**Computed minimum direct gaps of selected crystals of three elements**

Listed here are the minimum direct gaps of 8 crystals of three elements, as obtained from r2SCAN calculations run in VASP 6.6.1. The crystal structures had been relaxed with PBEsol before these calculations. The mean atomic mass in the table is not a result of the calculations. It follows directly from the formula.

| crystal | mean atomic mass (u) | minimum direct gap (eV) |
|---|---|---|
| Zn2In2O5 (P6_3/mmc) | 48.93 | 1.3 |
| KMnAs (P4/nmm) | 56.32 | 1.0 |
| In2Ge2O7 (C2/m) | 44.26 | 2.7 |
| ZnCdSe2 (R3m) | 83.93 | 1.2 |
| K2PtBr4 (P4/mmm) | 84.70 | 1.8 |
| MoBi2O6 (Cmce) | 67.77 | 0.6 |
| Mg3SeS2 (Immm) | 36.00 | 3.0 |
| Al2GaP3 (P3m1) | 36.10 | 2.5 |

The minimum direct gap ranges from 0.6 eV for MoBi2O6 to 3.0 eV for Mg3SeS2. As a rule, the mean atomic mass is lower where the minimum direct gap is larger, though the rule is not strict. The tendency does not hold for K2PtBr4 and KMnAs. With 1.8 eV against 1.0 eV, K2PtBr4 has the larger minimum direct gap, but with 84.70 u against 56.32 u, its mean atomic mass is higher.